## Calculated Fermi velocity and density of states near the Fermi level for crystals that contain platinum

This entry collects Fermi velocity and density of states near the Fermi level of 11 crystals that contain platinum. We calculated everything with vdW-DF-C09, using SIESTA. The crystal structures were relaxed beforehand with PBE. The mean atomic mass doesn't depend on the calculations at all. It follows from the formula.

```
crystal   structure  mean Fermi velocity (×10⁵ m/s)  DOS within 0.2 eV of the Fermi level (states/eV per atom)  mean atomic mass (u)
HgPd2Pt        C2/m                           3.098                                                       0.93                 152.1
AlAgPtIr       P4mm                           4.699                                                       0.66                 130.5
AlNiAgPt       P4mm                           5.204                                                       0.46                  97.2
FePt         P4/mmm                           4.993                                                       0.68                 125.5
AlCoAgPt       P4mm                           2.669                                                       0.95                  97.2
CoPdPt         I4mm                           3.748                                                       0.99                 120.1
NiPt           R-3m                           3.156                                                       1.57                 126.9
PtTe           R-3m                           7.675                                                       0.48                 161.3
PtSb      NiAs type                           7.506                                                       0.48                 158.4
FeNiPt2      P4/mmm                           3.478                                                       0.87                 126.2
CoPt           R-3m                           3.712                                                       1.13                 127.0
```

In most cases the crystal with the higher density of states near the Fermi level has the lower Fermi velocity. Not every pair follows it. For CoPt the density of states near the Fermi level is 1.13 states/eV per atom and for HgPd2Pt it is 0.93 states/eV per atom, but the Fermi velocity of CoPt (3.712 ×10⁵ m/s) is higher than that of HgPd2Pt (3.098 ×10⁵ m/s).